This table holds calculated volume per atom and minimum optical phonon frequency for 10 crystals of two elements. The method was EAM, run in LAMMPS.

```
crystal  structure  volume per atom (Å³)  min. optical phonon at Γ (cm⁻¹)
NiAg        P4/mmm                  14.5                            148.1
Fe2Pd        P-3m1                  12.9                             83.0
Al7Ag        Fm-3m                  16.6                             85.5
Co9Cu5        P3m1                  11.4                             27.0
Al7Pt         Pmmm                  16.0                             62.3
Ni5Au2        C2/m                  12.6                             72.5
Mg3Ag13       P4mm                  17.9                             38.5
Al5Cu        P-3m1                  16.1                             25.9
Ti3Co4      I4/mmm                  13.7                            102.9
CuPt8       I4/mmm                  14.5                             83.0
```

The minimum optical phonon frequency and the volume per atom are not clearly related here.